Crystals of two elements: Fermi velocity and density of states near the Fermi level

Take 8 crystals of two elements. Their Fermi velocity and density of states near the Fermi level, as listed below, were obtained from PBEsol calculations in Quantum ESPRESSO. The mean atomic mass is given by the composition. The calculations do not produce it.

| crystal | structure | mean Fermi velocity (×10⁵ m/s) | mean atomic mass (u) | DOS within 0.2 eV of the Fermi level (states/eV per atom) |
|---|---|---|---|---|
| AgHg | CsCl type | 12.911 | 154.2 | 0.3 |
| PtSb2 | P-3m1 | 9.180 | 146.2 | 0.6 |
| RhIr3 | C2/m | 5.683 | 169.9 | 1.0 |
| MnBe3 | Cu3Au type | 3.223 | 20.5 | 0.5 |
| Cr3Ge | Cu3Au type | 2.336 | 57.2 | 1.4 |
| TiCo | P4/nmm | 2.636 | 53.4 | 1.2 |
| MnCo | WC type | 3.209 | 56.9 | 1.3 |
| NbZn | P4/mmm | 6.102 | 79.1 | 0.5 |

The density of states near the Fermi level and the Fermi velocity tend to go opposite ways. A higher density of states near the Fermi level usually comes with a lower Fermi velocity. There can be exceptions. Compare PtSb2 with MnBe3. The density of states near the Fermi level is 0.6 states/eV per atom for PtSb2 and 0.5 states/eV per atom for MnBe3. The Fermi velocity is 9.180 ×10⁵ m/s for PtSb2 and 3.223 ×10⁵ m/s for MnBe3. So here the trend breaks, since the Fermi velocity of PtSb2 is higher. In the table, AgHg has the highest Fermi velocity. That value is 12.911 ×10⁵ m/s. At the other end sits Cr3Ge, with 2.336 ×10⁵ m/s.